Worked example: effective electron mass and minimum direct gap for crystals of space group I4_1/amd

This exercise uses calculated data for 6 crystals of space group I4_1/amd. The table gives effective electron mass and minimum direct gap, obtained with GLLB-SC in GPAW. The crystal structures were relaxed beforehand with PBEsol. The mean atomic masses require no calculation. They are taken from the formulas.

| crystal | mean atomic mass (u) | electron mass (mₑ) | minimum direct gap (eV) |
|---|---|---|---|
| TiO2 | 26.6 | 0.8 | 4.558 |
| SnSiO4 | 35.1 | 0.3 | 4.765 |
| LiInO2 | 38.4 | 0.3 | 4.506 |
| SnO2 | 50.2 | 0.3 | 4.235 |
| HfO2 | 70.2 | 0.7 | 7.840 |
| NaBiS2 | 74.0 | 0.2 | 1.722 |

A tendency appears when we sort by the effective electron mass. As the effective electron mass becomes larger, the minimum direct gap mostly becomes larger. TiO2 and SnSiO4 run against this tendency. Although TiO2 has the larger effective electron mass (0.8 mₑ, compared with 0.3 mₑ for SnSiO4), its minimum direct gap of 4.558 eV is smaller than the 4.765 eV of SnSiO4. The effective electron mass ranges from 0.2 mₑ for NaBiS2 to 0.8 mₑ for TiO2. So TiO2 has the largest value, and NaBiS2 has the smallest.